The band gap and maximum atomic spin moment of crystals of space group Fm-3m

Calculations with HSE06 in VASP 6.6.1 give the band gap and maximum atomic spin moment of the 16 crystals of space group Fm-3m listed in the table below. All crystal structures were first relaxed with a different method, namely r2SCAN, and then used in these calculations. The mean atomic mass needs no calculation of this kind, since the formula determines it.

```
crystal,band gap (eV),max. spin moment of an atom (μB),mean atomic mass (u)
Ba2MnMoO6,1.63,4.530,52
CoWPb2O6,0.00,2.737,75
Sr2CrPbO6,0.00,2.206,53
Ba2NbRuO6,0.00,0.801,56
Sr2CrSnO6,0.00,2.218,44
Mg2FeBr6,0.00,3.974,65
K2CoF6,2.34,0.999,28
Ba2GaOsO6,1.96,2.101,63
Ba2TaFeO6,2.82,4.235,61
Cs2CoF6,2.14,0.992,49
Ba2InOsO6,2.23,2.153,68
Ba2AlOsO6,1.76,2.084,59
Sr2FeSnO6,0.00,3.746,45
Ba2WMoO6,0.00,2.103,65
Ba2HfRuO6,0.00,1.479,65
Ba2CoWO6,0.00,2.719,61
```

Of all the crystals in the table, Ba2MnMoO6 has the largest maximum atomic spin moment, 4.530 μB, and Ba2NbRuO6 the smallest, 0.801 μB. If one sorts the table by band gap, the maximum atomic spin moment shows no clear pattern along the list. Among the 3 crystals that contain iron, the mean maximum atomic spin moment is 3.985 μB. The remaining crystals have a mean of 2.086 μB.